To get a feel for how such data can be read, we start from a table of 9 crystals that contain bromine. Their density and minimum direct gap were calculated with r2SCAN in VASP. We should keep in mind that the mean atomic mass is fixed by the formula and is therefore not a calculated result.

```
crystal,structure,mean atomic mass (u),density (g/cm³),minimum direct gap (eV)
RbSnBr3,cubic perovskite,88.8,3.8,0.621
Sc3C2Br,P-3m1,39.8,4.2,0.878
K2GeBr6,P4/mnc,70.0,3.7,1.304
InBr,Cmcm,97.4,5.0,1.633
CsPbI2Br,Pmmm,134.8,4.9,2.708
Na3BrCl2,P-6m2,36.6,2.6,4.698
BaBr2,Pnma,99.0,4.8,4.804
CsBaBr3,Pnma,102.0,4.1,5.017
Li2BrCl,P4/mmm,32.3,2.9,6.471
```

There is a clear trend between the density and the mean atomic mass. On the whole, the crystals with a higher density also show a higher mean atomic mass. We should not expect the rule to hold for every pair. For Sc3C2Br and RbSnBr3, the density values are 4.2 g/cm³ and 3.8 g/cm³, so Sc3C2Br has the higher one, but the mean atomic mass values are 39.8 u and 88.8 u, and the mean atomic mass of Sc3C2Br is lower. The atoms of RbSnBr3 weigh more than those of Sc3C2Br, yet RbSnBr3 is less dense. The explanation lies in the space they occupy: each atom of RbSnBr3 has 39.26 Å³, while in Sc3C2Br it has 15.88 Å³. Since density is mean atomic mass over volume per atom, the extra room outweighs the extra mass. Reading down the column, we find that the density is highest for InBr, at 5.0 g/cm³, and lowest for Na3BrCl2, at 2.6 g/cm³.